For 10 crystals of three elements, the net spin moments per atom given here were obtained from r2SCAN calculations carried out with VASP 6.6.1. The geometries were taken from an earlier relaxation with PBE+U. The mean atomic mass listed in the table is not a result of the calculations but follows directly from the chemical formula.

```
crystal,structure,mean atomic mass (u),net moment per atom (μB)
CrTl5O4,Pmmn,113.8,0.00
MnHgO2,P6_3/mmc,71.9,0.84
CoPd2F6,P4_2/mnm,42.9,0.11
V2Ru2O7,Fd-3m,37.8,0.72
Sr2Ni3F10,C2/m,36.1,0.00
CoNi6O8,I4/mmm,35.9,0.00
V7AgO12,C2/m,32.8,0.01
Ni3SO6,R-3,30.4,0.00
K2MnO3,Cmcm,30.2,0.00
Ti2V2O7,Ima2,28.1,0.36
```

The 3 crystals that contain nickel have a mean net spin moment per atom of 0.00 μB, while the remaining ones average 0.29 μB. Within this set, knowing the net spin moment per atom of a crystal says little about its mean atomic mass.